We calculated the maximum shift of a host atom and outward shift of the neighbours for 13 arsenic vacancies using r2SCAN in the unnamed code, and the results are gathered in the table.

| crystal | crystal structure | defect | max. shift of a host atom (Å) | mean outward shift of neighbours (Å) |
|---|---|---|---|---|
| AgBiAsI | R3m | As vacancy, cell of 27 atoms | 0.99 | -0.604 |
| Ga5As4P | Cm | As vacancy (site 1 of 4), cell of 29 atoms | 0.72 | -0.205 |
| Ga4SbAsP2 | I-4 | As vacancy, cell of 39 atoms | 0.71 | -0.183 |
| Ga3InAs4 | Amm2 | As vacancy (next to 2 Ga and 2 In), cell of 31 atoms | 0.56 | -0.250 |
| Al4In3As7 | R3m | As vacancy (site 5 of 7), cell of 41 atoms | 0.44 | -0.313 |
| Al6SbAs5 | P3m1 | As vacancy (site 2 of 5), cell of 47 atoms | 0.43 | -0.177 |
| Al2AsP | P3m1 | As vacancy (site 2 of 3), cell of 47 atoms | 0.40 | -0.197 |
| In3AsP2 | P3m1 | As vacancy, cell of 23 atoms | 0.32 | -0.166 |
| OsAs2 | Pnnm | As vacancy, cell of 23 atoms | 0.28 | 0.168 |
| Al3SbAs2 | I-4m2 | As vacancy, cell of 53 atoms | 0.27 | -0.164 |
| In6Sb2As3P | P3m1 | As vacancy (site 1 of 3), cell of 35 atoms | 0.22 | 0.196 |
| ThSc3As4 | Pm-3m | As vacancy (next to 4 Sc and 2 Th), cell of 31 atoms | 0.13 | 0.053 |
| Nb2AsC | P6_3/mmc | As vacancy, cell of 31 atoms | 0.04 | 0.028 |

The outward shift of the neighbours mostly runs against the maximum shift of a host atom. Crystals whose maximum shift of a host atom is larger generally show a smaller outward shift of the neighbours. Compare the As vacancy in Ga5As4P with the As vacancy in Al4In3As7. The maximum shift of a host atom is 0.72 Å for the As vacancy in Ga5As4P and 0.44 Å for the As vacancy in Al4In3As7, so the As vacancy in Ga5As4P has the larger maximum shift of a host atom. Even so, its outward shift of the neighbours is larger: -0.205 Å against -0.313 Å. The outward shift of the neighbours spans a range from -0.604 Å for the As vacancy in AgBiAsI up to 0.196 Å for the As vacancy in In6Sb2As3P, which mark the smallest and largest values in the set.